For 19 crystals of space group P6_3/mmc, the volume per atom and density were computed at the r2SCAN-L level with VASP. The table gives the results. No calculation was needed for the mean atomic mass, which follows from the formula.

| crystal | volume per atom (Å³) | mean atomic mass (u) | density (g/cm³) |
|---|---|---|---|
| Hf2S | 19.310 | 129.68 | 11.2 |
| Sn | 35.636 | 118.71 | 5.5 |
| Ag3Sn | 19.332 | 110.58 | 9.5 |
| Rh | 14.062 | 102.91 | 12.2 |
| Hf2AlN | 15.568 | 99.49 | 10.6 |
| MoAs | 16.421 | 85.44 | 8.6 |
| GaSe | 25.258 | 74.35 | 4.9 |
| Ge | 23.472 | 72.63 | 5.1 |
| Zr2S | 20.422 | 71.50 | 5.8 |
| MoP | 14.615 | 63.46 | 7.2 |
| Nb2AlN | 13.951 | 56.70 | 6.7 |
| MoN | 10.113 | 54.98 | 9.0 |
| MoC | 10.521 | 53.98 | 8.5 |
| Ti2GaN | 12.939 | 44.87 | 5.8 |
| MgMoN2 | 9.684 | 37.07 | 6.4 |
| Ti2SiN | 12.284 | 34.46 | 4.7 |
| Ti2AlN | 13.049 | 34.18 | 4.3 |
| MgCrN2 | 8.574 | 26.08 | 5.1 |
| C | 5.702 | 12.01 | 3.5 |

As the volume per atom grows, the mean atomic mass tends to grow with it, though not in every case. An exception appears between Zr2S (volume per atom 20.422 Å³, mean atomic mass 71.50 u) and Rh (volume per atom 14.062 Å³, mean atomic mass 102.91 u). The volume per atom is larger for Zr2S, but its mean atomic mass is lower. The series MoN 10.113 Å³, MoP 14.615 Å³, MoAs 16.421 Å³ replaces one element by the next heavier one in its group. The volume per atom grows each time.